Calculated density and formation energy of crystals of space group P4/mmm

The table below lists the calculated density and formation energy of 9 crystals of space group P4/mmm. All values were obtained with PET-OMat-S in UPET.

```
crystal,density (g/cm³),formation energy (eV/atom)
Cs2TlAuI6,5.19,-0.8873
MnIn2Ni,8.59,0.0517
HfGeN2,9.73,-0.6097
NiAg3,9.97,0.1336
La2NiSiTe6,6.45,-0.5382
Zn3Ni,7.87,-0.1241
Cs2CdPbBr6,4.50,-1.4086
CoIr3C,17.03,0.4801
Fe4CoPd5,9.88,-0.0351
```

The values of the density span from 4.50 g/cm³, found for Cs2CdPbBr6, to 17.03 g/cm³, found for CoIr3C. In general, the formation energy is higher where the density is higher, although the trend is not strict. Compare HfGeN2 with Zn3Ni. The density is higher for HfGeN2 (9.73 g/cm³ against 7.87 g/cm³), but the formation energy of HfGeN2 is lower (-0.6097 eV/atom against -0.1241 eV/atom).